## Volume per atom, Debye temperature and effective electron mass for a set of crystals that contain nitrogen

For 6 crystals that contain nitrogen, the volume per atom, Debye temperature and effective electron mass were calculated with r2SCAN+rVV10 using VASP 6.6.1. The values are given below.

```
crystal,structure,volume per atom (Å³),elastic Debye temperature (K),electron mass (mₑ)
Ca3BiN,Pm-3m,23.3,381,0.18
GaInN2,R-3m,11.0,557,0.26
Ca3PN,Pm-3m,20.7,555,0.31
Au4BrN,P-43m,22.4,65,0.47
Sc5GaN6,P-62m,13.0,605,0.48
ScGaN2,R-3m,10.4,688,0.52
```

A higher Debye temperature mostly goes together with a smaller volume per atom in this table. Exceptions exist, such as Ca3BiN compared with Au4BrN. The Debye temperature of Ca3BiN (381 K) is higher than that of Au4BrN (65 K), but its volume per atom (23.3 Å³) is larger than 22.4 Å³.